Below, 14 crystals that contain hydrogen are listed together with their effective hole mass and formation energy. All values were computed in the unnamed code with rVV10.

```
crystal	hole mass (mₑ)	formation energy (eV/atom)
H2SeC4N (P2_1/c)	2.76	0.09
TeH5C9ClO (P-1)	2.62	-0.13
TeH8C13 (P2/c)	2.30	0.00
TeH5C5N3 (P-1)	2.13	0.05
H6Se4C13 (P-1)	1.94	0.17
H2C7O6 (P-1)	1.92	-0.27
H4C9N2O (C2/m)	1.85	-0.11
SnHCl2 (P2_1/c)	1.82	-0.62
PbHCl2 (P2_1/c)	1.21	-0.66
H2C9S2N2Cl2 (P-1)	1.17	0.00
CuH12C4Br2N20 (P4nc)	1.11	-0.01
ZnGe2H6 (P2_1/c)	1.01	0.16
CuH12C4I2N20 (P4nc)	1.00	0.03
RbKAl2H8 (Cmmm)	0.94	-0.25
```

No clear relation between effective hole mass and formation energy is apparent in this table. A similar effective hole mass does not imply a similar formation energy: H4C9N2O and SnHCl2 agree closely in effective hole mass (1.85 mₑ and 1.82 mₑ), yet their formation energies are -0.11 eV/atom and -0.62 eV/atom.

Among the entries, 4 crystals contain chlorine. Their mean formation energy is -0.35 eV/atom, against -0.01 eV/atom for the rest of the table. No crystal in the table exceeds the formation energy of H6Se4C13 (0.17 eV/atom), and none falls below that of PbHCl2 (-0.66 eV/atom).